This table records the density and maximum zone-centre phonon frequency without LO shift calculated for 8 crystals of space group P4/mmm. The unnamed code was used with PBEsol throughout. Unlike the other columns, the mean atomic mass followed directly from the chemical formula.

```
crystal   density (g/cm³)  mean atomic mass (u)  max. phonon at Γ, no LO shift (cm⁻¹)
CoPt                16.29                 127.0                                 225.0
CoNiSn2              9.71                  88.8                                 187.2
Nb2CuRu              9.61                  87.6                                 216.0
Fe2PdRu             10.16                  79.8                                 237.7
Mn2ZnNi              7.91                  58.5                                 299.2
Zn3GeO4              6.50                  41.6                                 468.2
Ti2Al5Mo             4.42                  40.8                                 349.7
SrLiO2               4.05                  31.6                                 531.5
```

Of the crystals in the table, SrLiO2 had the highest maximum zone-centre phonon frequency without LO shift, at 531.5 cm⁻¹, and CoNiSn2 the lowest, at 187.2 cm⁻¹. Where the mean atomic mass was higher, the maximum zone-centre phonon frequency without LO shift was usually lower. CoPt and CoNiSn2 went against this. With a mean atomic mass of 127.0 u, CoPt exceeded CoNiSn2, at 88.8 u, yet the maximum zone-centre phonon frequency without LO shift of CoPt was 225.0 cm⁻¹ and thus higher than the 187.2 cm⁻¹ of CoNiSn2.